**Computed density, shortest interatomic distance and volume per atom of crystals that contain lutetium**

Calculations with PBEsol in the unnamed plane-wave code give the density, shortest interatomic distance and volume per atom of 8 crystals that contain lutetium. The table collects the results.

```
crystal          structure  density (g/cm³)  shortest distance (Å)  volume per atom (Å³)
LuBi             rock salt             11.1                  3.066                 28.83
LuCl3                 R-3c              4.4                  2.574                 26.37
LuAgSe2               R-3m              8.2                  2.801                 22.30
LuZn2                 Imma              9.4                  2.500                 18.08
LuN            zinc blende              9.6                  2.196                 16.31
YLuO3     cubic perovskite              6.9                  2.112                 15.07
LuAlO3            P6_3/mmc              7.4                  1.828                 11.26
LuNi2B2C            I4/mmm              8.8                  1.489                 10.25
```

The volume per atom and the shortest interatomic distance tend to rise together. Where the volume per atom is larger, the shortest interatomic distance is mostly larger too. Compare LuCl3 and LuAgSe2. The volume per atom of LuCl3 is larger, at 26.37 Å³ against 22.30 Å³. Yet its shortest interatomic distance is smaller: 2.574 Å against 2.801 Å. Of all entries, LuBi has the largest volume per atom (28.83 Å³). At the other end stands LuNi2B2C, with 10.25 Å³.